Using the chgnet package with CHGNet 0.3.0, shear modulus and bulk modulus were computed for 10 crystals of space group Pm-3m, and these values make up the table below.

| crystal | shear modulus (GPa) | bulk modulus (GPa) |
|---|---|---|
| Hf4CN3 | 65.5 | 257.8 |
| Mg3CdO4 | 48.4 | 133.2 |
| HfRh3B | 40.8 | 222.4 |
| CeRh3B | 23.4 | 205.1 |
| LaRh3B | 19.2 | 153.6 |
| Se | 11.9 | 90.3 |
| Sr3BiAs | 10.1 | 26.5 |
| Sr3BiP | 8.0 | 27.8 |
| Sr3BiN | 7.5 | 32.3 |
| Pb4TeSe3 | 3.3 | 37.9 |

If the rows are compared pairwise, the one with the higher shear modulus usually also has the higher bulk modulus. Against the tendency, Sr3BiAs combines a higher shear modulus than Pb4TeSe3 (10.1 GPa against 3.3 GPa) with a bulk modulus that is lower (26.5 GPa against 37.9 GPa).